In this exercise we look at 16 point defects in crystals that contain oxygen. For each one, the density of states near the Fermi level and change in volume per atom were calculated with PBE, using VASP.

\begin{tabular}{lrrrr}
\hline
crystal & crystal structure & defect & DOS within 0.4 eV of the Fermi level (states/eV per atom) & change in volume (\%) \\
\hline
RhRuO4 & P2\_1/c & 12.5\% As & 0.53 & 14.7 \\
SrCuO2 & Cmcm & 25\% P & 0.28 & 13.1 \\
RuBiO3 & R3c & 16.7\% P & 0.57 & 12.8 \\
LiTiO2 & I4\_1/amd & 12.5\% Pb & 0.42 & 8.9 \\
NbO & Pm-3m & 16.7\% Sb & 0.38 & 8.2 \\
CuBiTeO & P4/nmm & Pb-doped, cell of 32 atoms & 0.17 & 7.8 \\
Mg6SnPbO2 & Fm-3m & S-doped, cell of 30 atoms & 0.16 & 5.5 \\
NaTiO2 & R-3m & 25\% Hf & 0.49 & 4.0 \\
TiCrO4 & Cmmm & Sb-doped, cell of 24 atoms & 0.27 & 2.0 \\
LiInMo3O8 & P3m1 & Ta-doped, cell of 26 atoms & 0.10 & 1.2 \\
Ba2TaSnO6 & P4/mmm & Sb-doped, cell of 40 atoms & 0.09 & 1.1 \\
Ba2HfTaO6 & P4/mmm & 8.33\% N & 0.13 & 0.2 \\
Ti2O & CdI2 type & 12.5\% W & 0.53 & 0.1 \\
IrO2 & P4\_2/mnm & N-doped, cell of 24 atoms & 0.47 & 0.0 \\
LiOsO3 & R-3c & Re-doped, cell of 40 atoms & 0.56 & -0.2 \\
MnNi6O8 & Fm-3m & 6.25\% N & 0.60 & -2.2 \\
\hline
\end{tabular}

Comparing density of states near the Fermi level with change in volume per atom, we find no clear relation between the two in this table. Reading down the density of states near the Fermi level column, MnNi6O8 with 6.25% N has the highest value at 0.60 states/eV per atom, and Sb-doped Ba2TaSnO6 has the lowest at 0.09 states/eV per atom.